Using VASP with HSE06, we computed the ionisation energy, minimum direct gap and electron affinity of 19 films that contain sodium. The results are listed in the table. Before these calculations, all structures had been relaxed with PBE.

\begin{tabular}{lrrrrr}
\hline
crystal & crystal structure & film & ionisation energy (eV) & minimum direct gap (eV) & electron affinity (eV) \\
\hline
NaAgBrCl(11-20) & R3m & 4.1 Å & 7.5 & 4.38 & 3.08 \\
NaBiO2(001) & C2/c & 4.8 Å & 5.6 & 3.48 & 2.10 \\
Na6PbO5(100) & I4mm & 11.7 Å & 4.1 & 0.87 & 3.32 \\
Na5Br4Cl(100) & I4/mmm & 8.4 Å & 6.9 & 4.78 & 2.07 \\
NaCuCl2(11-20) & P3m1 & 4.1 Å & 5.7 & 3.63 & 2.06 \\
NaS(10-10) & P-62m & 4.4 Å & 4.2 & 2.45 & 1.88 \\
KNa2F3(001) & – & 8 Å, Na at the surface & 8.2 & 6.71 & 1.55 \\
Na2BiSbO4(100) & C2 & 14.7 Å & 6.2 & 2.38 & 3.87 \\
NaBiTeSe(11-20) & R3m & 6.5 Å & 5.1 & 1.23 & 3.89 \\
Na2LaLuS4(010) & C2/m & 10.1 Å & 5.3 & 3.02 & 2.29 \\
Na3BrCl2(11-20) & P-6m2 & 6.0 Å & 7.1 & 5.15 & 1.95 \\
Na2S(010) & Pnma & 10.8 Å & 4.8 & 2.72 & 2.04 \\
Na6HgPb2O6(110) & – & 7 Å, Pb at the surface & 5.1 & 2.35 & 2.80 \\
NaBr(110) & rock salt & 6.4 Å & 6.7 & 4.52 & 2.13 \\
Na3ICl2(10-10) & P-3m1 & 11.0 Å & 6.4 & 4.11 & 2.33 \\
Na2InCuP2(001) & P-4m2 & 7.1 Å & 2.5 & 0.81 & 1.70 \\
NaGeN(11-20) & P6\_3mc & 9.3 Å & 3.6 & 1.63 & 1.95 \\
NaBiS2(11-20) & R-3m & 6.1 Å & 4.9 & 1.01 & 3.90 \\
RbNaTiF6(110) & F-43m & 9.0 Å & 10.0 & 6.33 & 3.64 \\
\hline
\end{tabular}

I found that a larger minimum direct gap usually went together with a higher ionisation energy. The trend was broken by NaS(10-10) and NaBiTeSe(11-20): although the minimum direct gap of NaS(10-10) (2.45 eV) was larger than that of NaBiTeSe(11-20) (1.23 eV), its ionisation energy (4.2 eV) was lower than that of NaBiTeSe(11-20) (5.1 eV). For the 4 crystals that contain bromine, the mean ionisation energy came to 7.0 eV, compared with 5.4 eV for all the others. At the top end, the ionisation energy of RbNaTiF6(110) was 10.0 eV. At the bottom end was Na2InCuP2(001), with an ionisation energy of 2.5 eV.